Calculated formation energy, band gap and mean nearest-neighbour distance of crystals that contain scandium

This table holds calculated formation energy, band gap and mean nearest-neighbour distance for 8 crystals that contain scandium. The method is PBEsol, and the program is VASP. The column of mean atomic mass follows directly from each formula.

```
crystal,mean atomic mass (u),formation energy (eV/atom),band gap (eV),mean nearest-neighbour distance (Å)
ScNb3 (P2/m),80.92,0.111,0.00,2.81
ScCuSi (P-62m),45.53,-0.719,0.00,2.54
La4Sc3InO12 (P-1),49.87,-3.387,4.05,2.15
ScBiO3 (Cm),60.39,-2.363,2.08,2.12
Sc2AlGa3N6 (Pm),34.18,-0.948,0.59,2.11
Sc5In2N7 (I-4m2),39.46,-1.232,1.72,2.10
ScHfB4 (Immm),44.45,-1.008,0.00,2.04
ScAl2InN4 (Ama2),33.72,-1.126,2.23,1.94
```

- A larger mean nearest-neighbour distance tends to go with a higher mean atomic mass.
- ScCuSi and ScBiO3 break the pattern. The mean nearest-neighbour distance of ScCuSi is larger (2.54 Å against 2.12 Å), but its mean atomic mass is lower (45.53 u against 60.39 u).
- Mean nearest-neighbour distance ranges from 1.94 Å for ScAl2InN4 to 2.81 Å for ScNb3.